### Zirconium-doped crystals that contain oxygen, maximum atomic spin moment and substitution energy

Calculated maximum atomic spin moment and substitution energy for 10 zirconium-doped crystals that contain oxygen (r2SCAN, VASP 6.6.1).

```
crystal    crystal structure                      defect  max. spin moment of an atom (μB)  substitution energy (eV)
YScTa2O8                  P2  Zr-doped, cell of 48 atoms                              0.11                     1.823
Mg3Nb6O11              P-3m1  Zr-doped, cell of 40 atoms                              0.13                    -0.617
LuScTa2O8                 P2  Zr-doped, cell of 24 atoms                              0.14                     1.494
ScTaO4                  P2/c  Zr-doped, cell of 24 atoms                              0.19                     1.896
LaYTa2O8                  C2  Zr-doped, cell of 24 atoms                              0.20                     1.434
YNbO4                   C2/c  Zr-doped, cell of 24 atoms                              0.23                     1.031
Na3BiO4                 P2/c  Zr-doped, cell of 32 atoms                              0.40                    -6.153
KLiNb2O6                  C2  Zr-doped, cell of 30 atoms                              0.43                     0.750
LaYAl2O6                 R32  Zr-doped, cell of 40 atoms                              0.68                     3.560
Y2TaNbO8                  C2  Zr-doped, cell of 24 atoms                              0.72                     1.882
```

The highest substitution energy in the table is that of Zr-doped LaYAl2O6 (3.560 eV), the lowest that of Zr-doped Na3BiO4 (-6.153 eV). The substitution energy does not follow the maximum atomic spin moment in any obvious way across these crystals. Mean substitution energy: 1.946 eV for the 5 crystals that contain yttrium, -0.526 eV for the rest. All defects here are neutral, and their energies are for exchange of atoms with the pure elements.